Calculated outward shift of the neighbours and density of states near the Fermi level of point defects in crystals that contain selenium

The outward shift of the neighbours and density of states near the Fermi level given here for 11 point defects in crystals that contain selenium are calculated values (PBE, VASP).

```json
[
  {"crystal": "AgSe", "crystal structure": "zinc blende", "defect": "Ag-on-Se antisite, cell of 32 atoms", "mean outward shift of neighbours (Å)": 0.354, "DOS within 0.4 eV of the Fermi level (states/eV per atom)": 0.77},
  {"crystal": "PdTeSe", "crystal structure": "P3m1", "defect": "Pd vacancy, cell of 26 atoms", "mean outward shift of neighbours (Å)": 0.299, "DOS within 0.4 eV of the Fermi level (states/eV per atom)": 0.44},
  {"crystal": "Mg4P2Se", "crystal structure": "P4/mmm", "defect": "Mg vacancy (next to 2 P and 2 Se), cell of 27 atoms", "mean outward shift of neighbours (Å)": 0.114, "DOS within 0.4 eV of the Fermi level (states/eV per atom)": 0.47},
  {"crystal": "Ti3Se4", "crystal structure": "P6_3/m", "defect": "Se vacancy (6-fold site), cell of 27 atoms", "mean outward shift of neighbours (Å)": 0.033, "DOS within 0.4 eV of the Fermi level (states/eV per atom)": 0.75},
  {"crystal": "PdSe2", "crystal structure": "Pa-3", "defect": "Se vacancy, cell of 23 atoms", "mean outward shift of neighbours (Å)": 0.016, "DOS within 0.4 eV of the Fermi level (states/eV per atom)": 0.61},
  {"crystal": "CdPd5Se", "crystal structure": "P4/mmm", "defect": "Se-on-Cd antisite, cell of 28 atoms", "mean outward shift of neighbours (Å)": -0.014, "DOS within 0.4 eV of the Fermi level (states/eV per atom)": 0.50},
  {"crystal": "LaSe", "crystal structure": "rock salt", "defect": "La vacancy, cell of 31 atoms", "mean outward shift of neighbours (Å)": -0.020, "DOS within 0.4 eV of the Fermi level (states/eV per atom)": 0.57},
  {"crystal": "Zr2As3Se", "crystal structure": "P4mm", "defect": "As-on-Se antisite, cell of 24 atoms", "mean outward shift of neighbours (Å)": -0.027, "DOS within 0.4 eV of the Fermi level (states/eV per atom)": 0.25},
  {"crystal": "PdPtTe2Se2", "crystal structure": "Pm", "defect": "Pt-on-Se antisite (next to 1 Pd and 2 Pt), cell of 24 atoms", "mean outward shift of neighbours (Å)": -0.035, "DOS within 0.4 eV of the Fermi level (states/eV per atom)": 0.37},
  {"crystal": "Hf6Ta2TeSe14S", "crystal structure": "–", "defect": "Hf vacancy (site 3 of 4), sheet, cell of 23 atoms", "mean outward shift of neighbours (Å)": -0.043, "DOS within 0.4 eV of the Fermi level (states/eV per atom)": 0.28},
  {"crystal": "AgSnSe2", "crystal structure": "R-3m", "defect": "Se-on-Sn antisite, cell of 28 atoms", "mean outward shift of neighbours (Å)": -0.065, "DOS within 0.4 eV of the Fermi level (states/eV per atom)": 0.29}
]
```

The density of states near the Fermi level tends to increase with the outward shift of the neighbours: crystals whose outward shift of the neighbours is larger mostly have a higher density of states near the Fermi level. Although the outward shift of the neighbours of the Pd vacancy in PdTeSe (0.299 Å) is larger than that of the Se vacancy in PdSe2 (0.016 Å), the density of states near the Fermi level of the Pd vacancy in PdTeSe (0.44 states/eV per atom) is lower than that of the Se vacancy in PdSe2 (0.61 states/eV per atom). A mean density of states near the Fermi level of 0.36 states/eV per atom is found for the 3 crystals that contain tellurium, and one of 0.53 states/eV per atom for the rest.